Comparing volume per atom and density among crystals that contain hafnium

Below, 9 crystals that contain hafnium are compared by their volume per atom and density, each calculated with MACE-MPA-0 as implemented in MACE.

```
crystal            volume per atom (Å³)  density (g/cm³)
HfSnO4 (P-3m1)                   30.250             3.30
KHf2BiS6 (P4/mmm)                24.605             5.38
BaHfTi2O7 (Imma)                 12.643             6.25
HfCoNi2Si4 (Pm)                  13.197             7.35
HfMoSi4 (P4/mmm)                 14.355             7.46
ZrHf2VN4 (Pmm2)                  11.291            10.21
ZrHf2MoN4 (P4mm)                 11.538            10.80
Hf2Zn (I4/mmm)                   19.655            11.89
HfWC2 (R-3m)                     11.232            14.28
```

The density and the volume per atom tend to run counter to each other, with a higher density generally accompanied by a smaller volume per atom. Still, there are departures from the trend, such as Hf2Zn and BaHfTi2O7. Here Hf2Zn has the higher density, at 11.89 g/cm³ against 6.25 g/cm³, while its volume per atom is larger, at 19.655 Å³ against 12.643 Å³.

Hf2Zn is the denser of the two even though its volume per atom is larger. The reason is that its atoms are heavier on average, with a mean atomic mass of 140.79 u against 47.60 u for BaHfTi2O7. Since density is mean atomic mass divided by volume per atom, the heavier atoms more than make up for the extra room. Of all entries, HfSnO4 shows the largest volume per atom, 30.250 Å³, and HfWC2 the smallest, 11.232 Å³.